Computed surface energy, work function and mean nearest-neighbour distance for films with (100) faces

We calculated the surface energy, work function and mean nearest-neighbour distance of 12 films with (100) faces with PBE, using the unnamed plane-wave code. The results are given in the table.

```
crystal        crystal structure    film  surface energy (J/m²)  work function (eV)  mean nearest-neighbour distance (Å)
W5Mo2(100)                  Fmmm   6.4 Å                    3.7               4.204                                 2.55
NiRu5(100)                Pmn2_1   8.1 Å                    3.1               4.482                                 2.54
Ni2B(100)                 I4/mcm   5.0 Å                    2.5               4.351                                 1.97
IrO2(100)                 rutile  11.3 Å                    1.9               6.076                                 1.97
CoNi2Si6(100)             I4/mmm   7.6 Å                    1.4               4.882                                 2.32
LuNi2Ge2(100)             I4/mmm   4.0 Å                    1.3               4.452                                 2.39
TaWO4(100)               P-42_1m   7.5 Å                    1.2               4.725                                 1.95
Sr3Hg2(100)               P4/mbm   9.1 Å                    0.5               2.798                                 3.33
GaBi(100)                 P4/nmm  11.7 Å                    0.4               4.165                                 2.90
AuPdSn8(100)                C222   6.6 Å                    0.4               3.917                                 2.80
TiVO4(100)                 I-4m2   3.8 Å                    0.4               4.737                                 1.81
GePb2(100)                 I-4m2   7.0 Å                    0.3               4.026                                 2.81
```

Crystals with a larger work function mostly have a smaller mean nearest-neighbour distance. For NiRu5(100) and Ni2B(100) the order is not as expected. NiRu5(100) has a larger work function (4.482 eV against 4.351 eV) and a larger mean nearest-neighbour distance (2.54 Å against 1.97 Å).

The 3 crystals that contain oxygen have a mean work function of 5.179 eV. The others have a mean of 4.142 eV. The work function ranges from 2.798 eV for Sr3Hg2(100) to 6.076 eV for IrO2(100).